Below, 10 films that contain copper with their work function, net spin moment per atom, surface energy and density of states near the Fermi level, each value calculated at the PBE level in Quantum ESPRESSO 7.5.

| crystal | crystal structure | film | work function (eV) | net moment per atom (μB) | surface energy (J/m²) | DOS within 0.2 eV of the Fermi level (states/eV per atom) |
|---|---|---|---|---|---|---|
| Co2Cu(110) | I4/mmm | 3.6 Å | 4.7 | 1.2 | 2.1 | 1.352 |
| AlCo2Cu2(001) | I4/mmm | 7.3 Å | 4.4 | 0.3 | 1.6 | 1.243 |
| CoNiCu(010) | Imm2 | 7.2 Å | 4.7 | 0.8 | 2.1 | 1.239 |
| NiCu(11-20) | R-3m | 8.8 Å | 4.5 | 0.2 | 2.0 | 1.094 |
| Al2CoCuRu2(100) | Cmmm | 8.2 Å | 4.6 | 0.4 | 2.1 | 1.071 |
| CoCu(10-10) | NiAs type | 6.5 Å | 4.8 | 0.8 | 1.7 | 1.044 |
| Co3Cu2(001) | Immm | 19.0 Å | 4.5 | 1.0 | 1.7 | 1.007 |
| CoNi2Cu3(110) | Pmmm | 4.1 Å | 4.9 | 0.5 | 1.6 | 0.936 |
| AlCoCu(11-20) | P3m1 | 5.3 Å | 4.2 | 0.5 | 1.5 | 0.908 |
| MnCuSe2(11-20) | R-3m | 7.4 Å | 4.8 | 1.0 | 0.5 | 0.343 |

Sorting by density of states near the Fermi level roughly sorts by surface energy as well, with a higher density of states near the Fermi level usually meaning a higher surface energy. AlCo2Cu2(001) and Al2CoCuRu2(100) do not fit the tendency. The density of states near the Fermi level of AlCo2Cu2(001) is higher (1.243 states/eV per atom against 1.071 states/eV per atom), while its surface energy is lower (1.6 J/m² against 2.1 J/m²). Density of states near the Fermi level ranges from 0.343 states/eV per atom for MnCuSe2(11-20) to 1.352 states/eV per atom for Co2Cu(110).